This section reports Debye temperature, shear modulus, volume per atom and Poisson's ratio of 11 crystals that contain lanthanum, computed with PET-OMAD-S in UPET 0.3.1.

| crystal | elastic Debye temperature (K) | shear modulus (GPa) | volume per atom (Å³) | Poisson's ratio |
|---|---|---|---|---|
| LaPd2Pb (P4/mmm) | 139.7 | 14 | 21.726 | 0.421 |
| La2Hg3Pt3 (Amm2) | 160.9 | 25 | 22.069 | 0.365 |
| La2S3 (P-3m1) | 211.0 | 17 | 26.088 | 0.364 |
| LaYV2O8 (I-4m2) | 430.3 | 43 | 14.225 | 0.331 |
| LaRu3SiGe (P6_3/mmc) | 375.4 | 75 | 16.757 | 0.309 |
| K3La2YTe6 (C2/m) | 163.2 | 13 | 36.553 | 0.286 |
| La2SeO2 (P-3m1) | 296.3 | 38 | 20.352 | 0.280 |
| LaSc3P4 (Pm-3m) | 385.9 | 41 | 20.628 | 0.261 |
| LaCu2Si2 (Fmmm) | 406.8 | 64 | 16.516 | 0.249 |
| LiLaSi (P6_3/mmc) | 322.0 | 33 | 21.843 | 0.244 |
| KLaO2 (R-3m) | 476.4 | 70 | 17.974 | 0.212 |

Of the crystals listed, K3La2YTe6 has the largest volume per atom, at 36.553 Å³, and LaYV2O8 the smallest, at 14.225 Å³. In general, the volume per atom is smaller where the shear modulus is higher. The relation is a tendency, not a rule. A counterexample is La2Hg3Pt3 against LaPd2Pb: its shear modulus is higher (25 GPa against 14 GPa), but its volume per atom of 22.069 Å³ is larger than the 21.726 Å³ of LaPd2Pb. Splitting the table by whether the crystals contain oxygen gives mean volumes per atom of 17.517 Å³ for those 3 crystals and 22.773 Å³ for the others.